Below are 10 crystals of space group Pm with their Young's modulus, minimum optical phonon frequency and bulk modulus. All values are calculated, with SevenNet-l3i5+D3(BJ) in SevenNet 0.13.0.

```
crystal      Young's modulus (GPa)  min. optical phonon at Γ (cm⁻¹)  bulk modulus (GPa)
Si2GeSnO8                    356.0                              149              244.17
WMo3S8                        83.6                               68               66.57
TiPtSe2S2                     56.9                               45               55.80
ZrHfSe3S                      53.6                               64               37.51
Hf2PS2Cl                      50.9                               69               37.27
ZnSn5O6                       50.0                               47               33.11
Ga4Se3S                       39.4                               49               33.96
GaInSe2                       33.3                               34               29.43
GaIn3Se3S                     32.0                               32               30.21
Ga8Te3Se3S2                   28.4                               15               24.53
```

No crystal here has a Young's modulus above that of Si2GeSnO8 (356.0 GPa) or below that of Ga8Te3Se3S2 (28.4 GPa). Crystals with a higher Young's modulus mostly have a higher bulk modulus as well. The tendency does not hold for ZnSn5O6 and Ga4Se3S. The Young's modulus of ZnSn5O6 is higher (50.0 GPa against 39.4 GPa), but its bulk modulus (33.11 GPa) is lower than that of Ga4Se3S (33.96 GPa). Averaged over the 7 crystals that contain sulfur, the Young's modulus is 49.3 GPa. For the rest it is 146.4 GPa.